This table lists the volume per atom and band gap of 12 crystals of space group R3m, calculated with r2SCAN in the unnamed plane-wave code.

```
crystal,volume per atom (Å³),band gap (eV)
Ta5V2SiC6,11.4,0.000
VCoNiSi3,12.9,0.000
Cs2WBr3Cl3,32.8,0.000
SiGe13,22.6,0.473
Zn5Te3S2,24.9,0.789
NaTiO2,10.6,0.000
NiPtRu2Si8,14.7,0.000
ZrWSiN,14.3,0.000
Ga3In2Sb5,31.4,0.000
AlInSbP,27.3,0.000
ZrHf2NbO8,10.7,0.000
TiSiO4,20.3,4.187
```

Among these, Cs2WBr3Cl3 has the largest volume per atom (32.8 Å³) and NaTiO2 has the smallest volume per atom (10.6 Å³). There is no clear connection between the band gap and the volume per atom for these crystals. For the 3 crystals that contain oxygen, the mean volume per atom comes to 13.9 Å³. The remaining crystals average 21.4 Å³.